Point defects in crystals that contain nitrogen: outward shift of the neighbours, maximum shift of a host atom and defect formation energy

Here we have 10 point defects in crystals that contain nitrogen, and the table gives their outward shift of the neighbours, maximum shift of a host atom and defect formation energy as we calculate them with MACE-MPA-0 in MACE.

| crystal | crystal structure | defect | mean outward shift of neighbours (Å) | max. shift of a host atom (Å) | defect formation energy (eV) |
|---|---|---|---|---|---|
| GaInN2 | P3m1 | Ga vacancy, cell of 35 atoms | 0.251 | 0.311 | 5.6 |
| GaAlN2 | C222 | Al vacancy, −1.5% biaxial strain in the (110) plane, cell of 31 atoms | 0.245 | 0.246 | 8.5 |
| Al3Ga2InN6 | Cm | Al vacancy (site 1 of 3), cell of 35 atoms | 0.222 | 0.339 | 8.5 |
| Ti4MoN5 | C2/m | Ti vacancy (site 2 of 2), cell of 29 atoms | 0.052 | 0.090 | 3.3 |
| TaW2N3 | P-6m2 | Ta vacancy, cell of 23 atoms | -0.046 | 0.068 | 1.0 |
| Sc2InN3 | Immm | Sc-on-In antisite, +2.4% biaxial strain in the (001) plane, cell of 30 atoms | -0.053 | 0.075 | -4.6 |
| ScInN2 | P-6m2 | In-on-Sc antisite, cell of 32 atoms | 0.039 | 0.050 | 4.0 |
| TaNbN2 | Pmm2 | Nb-on-Ta antisite, cell of 32 atoms | 0.021 | 0.021 | 0.0 |
| Ge3N4 | Fd-3m | Ge vacancy (4-fold site), cell of 27 atoms | 0.132 | 0.132 | 5.7 |
| Ga3AlN4 | Pm | Al-on-Ga antisite (site 1 of 3), cell of 32 atoms | -0.051 | 0.057 | -1.8 |

The Al vacancy in Al3Ga2InN6 has the largest maximum shift of a host atom in the table, 0.339 Å, and the Nb-on-Ta antisite in TaNbN2 has the smallest, 0.021 Å. Outward shift of the neighbours and maximum shift of a host atom tend to move together here: a larger outward shift of the neighbours usually comes with a larger maximum shift of a host atom. The In-on-Sc antisite in ScInN2 breaks this: its outward shift of the neighbours is 0.039 Å against -0.053 Å for the Sc-on-In antisite in Sc2InN3, so it has the larger outward shift of the neighbours, yet its maximum shift of a host atom of 0.050 Å is smaller than the 0.075 Å of the Sc-on-In antisite in Sc2InN3. Among these crystals, 4 contain gallium. Their maximum shift of a host atom averages 0.238 Å, compared with 0.073 Å for the others. We treat all defects as neutral, and we take their energies for atoms exchanged with the pure elements.